This table gives the volumes per atom of 11 crystals that contain lead. The figures were calculated, using PBEsol+SOC within VASP. Bear in mind that the mean atomic mass is a property of the formula alone and not an output of the calculations.

| crystal | structure | volume per atom (Å³) | mean atomic mass (u) |
|---|---|---|---|
| Pb2SeS | P4/mmm | 26.9 | 131.36 |
| Sn3Pb | I-42d | 28.2 | 140.83 |
| Ge3Pb | P-4m2 | 27.4 | 106.27 |
| LiRuPb2 | Heusler | 18.7 | 130.60 |
| PbTe | rock salt | 33.3 | 167.40 |
| SnPb3 | I-42d | 30.4 | 185.08 |
| SnPb | I-4m2 | 29.3 | 162.95 |
| SnPbTe2 | R-3m | 32.2 | 145.28 |
| PbSe | rock salt | 28.2 | 143.09 |
| SnPbSe2 | R-3m | 27.2 | 120.96 |
| ZnPbTe2 | P-4m2 | 36.0 | 131.94 |

As a general trend, a crystal with a larger volume per atom tends to have a higher mean atomic mass too. Compare ZnPbTe2 with SnPb. The volume per atom is 36.0 Å³ for ZnPbTe2 and 29.3 Å³ for SnPb, so ZnPbTe2 has the larger volume per atom, but its mean atomic mass is lower: 131.94 u against 162.95 u. Of the crystals listed, ZnPbTe2 has the largest volume per atom (36.0 Å³) and LiRuPb2 the smallest (18.7 Å³).